Values of layer spacing, mean nearest-neighbour distance and density of states near the Fermi level are given for 8 sheets that contain niobium. All were obtained from LDA calculations performed with SIESTA.

| crystal | form | layer spacing (Å) | mean nearest-neighbour distance (Å) | DOS within 0.2 eV of the Fermi level (states/eV per atom) |
|---|---|---|---|---|
| NbWN2Cl2 | 2 layers | 5.4380 | 2.1638 | 0.3 |
| NbS2 | parallel, S over a hollow | 5.8528 | 2.4549 | 0.8 |
| NbWS4 | 2 layers | 5.8181 | 2.4042 | 0.5 |
| NbWI2N2 | 2 layers | 5.8932 | 2.2961 | 0.4 |
| Nb2CS2 | 3 layers | 8.4068 | 2.3166 | 0.3 |
| TaNbO4 | 2 layers | 4.7264 | 2.0151 | 0.5 |
| NbWTe4 | 4 layers | 6.6607 | 2.7583 | 0.4 |
| TaNbPdS6 | 2 layers | 5.6269 | 2.3857 | 0.2 |

Among the crystals listed, the density of states near the Fermi level gives no clear indication of the mean nearest-neighbour distance. Of the crystals listed, NbS2 has the highest density of states near the Fermi level (0.8 states/eV per atom) and TaNbPdS6 the lowest (0.2 states/eV per atom).